Computed minimum optical phonon frequency, estimated Vickers hardness and maximum zone-centre phonon frequency without LO shift of selected crystals that contain gallium

The minimum optical phonon frequency, estimated Vickers hardness and maximum zone-centre phonon frequency without LO shift of 11 crystals that contain gallium were computed with UPET, using PET-OMAD-S+D3(BJ), and are shown in the following table.

```json
[
  {"crystal": "GaIn2Sb2As", "structure": "Imm2", "min. optical phonon at Γ (cm⁻¹)": 36, "estimated Vickers hardness (GPa)": 3.3, "max. phonon at Γ, no LO shift (cm⁻¹)": 230.86},
  {"crystal": "Al4Ga3As6N", "structure": "R3m", "min. optical phonon at Γ (cm⁻¹)": 32, "estimated Vickers hardness (GPa)": 3.6, "max. phonon at Γ, no LO shift (cm⁻¹)": 588.69},
  {"crystal": "Al5GaSb2P4", "structure": "Cm", "min. optical phonon at Γ (cm⁻¹)": 44, "estimated Vickers hardness (GPa)": 5.1, "max. phonon at Γ, no LO shift (cm⁻¹)": 440.64},
  {"crystal": "AlGa3SbAs3", "structure": "Amm2", "min. optical phonon at Γ (cm⁻¹)": 45, "estimated Vickers hardness (GPa)": 5.2, "max. phonon at Γ, no LO shift (cm⁻¹)": 340.98},
  {"crystal": "Al5GaAs2P4", "structure": "Cm", "min. optical phonon at Γ (cm⁻¹)": 63, "estimated Vickers hardness (GPa)": 5.9, "max. phonon at Γ, no LO shift (cm⁻¹)": 447.90},
  {"crystal": "Ga6As5P", "structure": "P3m1", "min. optical phonon at Γ (cm⁻¹)": 36, "estimated Vickers hardness (GPa)": 5.9, "max. phonon at Γ, no LO shift (cm⁻¹)": 361.37},
  {"crystal": "Al2Ga3As2P3", "structure": "R3m", "min. optical phonon at Γ (cm⁻¹)": 46, "estimated Vickers hardness (GPa)": 6.1, "max. phonon at Γ, no LO shift (cm⁻¹)": 456.42},
  {"crystal": "Al4Ga2AsP5", "structure": "Cm", "min. optical phonon at Γ (cm⁻¹)": 67, "estimated Vickers hardness (GPa)": 6.4, "max. phonon at Γ, no LO shift (cm⁻¹)": 450.88},
  {"crystal": "Al4GaP5", "structure": "Imm2", "min. optical phonon at Γ (cm⁻¹)": 85, "estimated Vickers hardness (GPa)": 6.5, "max. phonon at Γ, no LO shift (cm⁻¹)": 454.82},
  {"crystal": "AlGaInN3", "structure": "P3m1", "min. optical phonon at Γ (cm⁻¹)": 55, "estimated Vickers hardness (GPa)": 12.1, "max. phonon at Γ, no LO shift (cm⁻¹)": 796.56},
  {"crystal": "Al4GaInN6", "structure": "Cm", "min. optical phonon at Γ (cm⁻¹)": 102, "estimated Vickers hardness (GPa)": 14.2, "max. phonon at Γ, no LO shift (cm⁻¹)": 772.24}
]
```

On the whole, a higher minimum optical phonon frequency goes together with a higher estimated Vickers hardness in this table. Compare Al4Ga2AsP5 with AlGaInN3. The minimum optical phonon frequency of Al4Ga2AsP5 is higher (67 cm⁻¹ against 55 cm⁻¹), while its estimated Vickers hardness is lower (6.4 GPa against 12.1 GPa), contrary to the tendency.